This table covers 8 crystals that contain aluminium. It shows Drude plasma energy and heat capacity at 300 K. Each value is a PBEsol result from VASP 6.6.1.

```json
[
  {"crystal": "Al3In (Cu3Au type)", "Drude plasma energy (eV)": 11.95, "isobaric heat capacity at 300 K (J/(K·mol of atoms))": 25.48},
  {"crystal": "AlCuAg (P3m1)", "Drude plasma energy (eV)": 7.66, "isobaric heat capacity at 300 K (J/(K·mol of atoms))": 24.61},
  {"crystal": "Al4Cu (I4/mmm)", "Drude plasma energy (eV)": 9.36, "isobaric heat capacity at 300 K (J/(K·mol of atoms))": 23.84},
  {"crystal": "NbAlRh2 (P4/mmm)", "Drude plasma energy (eV)": 6.31, "isobaric heat capacity at 300 K (J/(K·mol of atoms))": 23.56},
  {"crystal": "Al2Au (antifluorite)", "Drude plasma energy (eV)": 7.66, "isobaric heat capacity at 300 K (J/(K·mol of atoms))": 23.36},
  {"crystal": "ScAl2 (cubic Laves)", "Drude plasma energy (eV)": 3.98, "isobaric heat capacity at 300 K (J/(K·mol of atoms))": 23.05},
  {"crystal": "AlNi (R-3m)", "Drude plasma energy (eV)": 6.39, "isobaric heat capacity at 300 K (J/(K·mol of atoms))": 23.04},
  {"crystal": "HfAl3 (I4/mmm)", "Drude plasma energy (eV)": 4.83, "isobaric heat capacity at 300 K (J/(K·mol of atoms))": 23.00}
]
```

At the top of the range is Al3In, with the highest Drude plasma energy: 11.95 eV. At the bottom is ScAl2, with 3.98 eV. Crystals with a higher Drude plasma energy mostly have a higher heat capacity at 300 K as well. The trend is not strict. One exception is Al4Cu compared with AlCuAg. The Drude plasma energy of Al4Cu is higher (9.36 eV against 7.66 eV). Its heat capacity at 300 K, 23.84 J/(K·mol of atoms), is still lower than the 24.61 J/(K·mol of atoms) of AlCuAg.